Using SIESTA at the WC level, we calculated the elastic constant C11, shear modulus, density and bulk modulus of 11 crystals of two elements. The results are tabulated below.

\begin{tabular}{lrrrrr}
\hline
crystal & structure & C11 (GPa) & shear modulus (GPa) & density (g/cm³) & bulk modulus (GPa) \\
\hline
LiPd & WC type & 187 & 37 & 6.95 & 91.70 \\
SrSe2 & I4/mcm & 76 & 26 & 5.02 & 47.53 \\
Fe3Au & Cu3Au type & 217 & 54 & 11.65 & 189.18 \\
TiAl & P4/mmm & 204 & 70 & 3.90 & 119.73 \\
TiZn3 & Cu3Au type & 156 & 56 & 7.16 & 122.42 \\
LuMg2 & P6\_3/mmc & 46 & 13 & 5.04 & 38.98 \\
GaP & zinc blende & 135 & 54 & 4.08 & 84.54 \\
CuPd & CsCl type & 190 & 46 & 10.88 & 171.48 \\
CdSe & zinc blende & 66 & 15 & 5.70 & 54.43 \\
SrO & NiAs type & 166 & 51 & 5.22 & 95.00 \\
TaFe3 & Fm-3m & 312 & 87 & 11.60 & 232.37 \\
\hline
\end{tabular}

There is a broad tendency for a higher bulk modulus to go with a higher density. TiAl and CdSe go against this tendency. TiAl has the higher bulk modulus (119.73 GPa against 54.43 GPa), yet its density is lower (3.90 g/cm³ against 5.70 g/cm³). The comparison of GaP with LuMg2 also runs counter to the trend. With 84.54 GPa, GaP has the higher bulk modulus (the value for LuMg2 is 38.98 GPa), but its density of 4.08 g/cm³ is lower than the 5.04 g/cm³ obtained for LuMg2.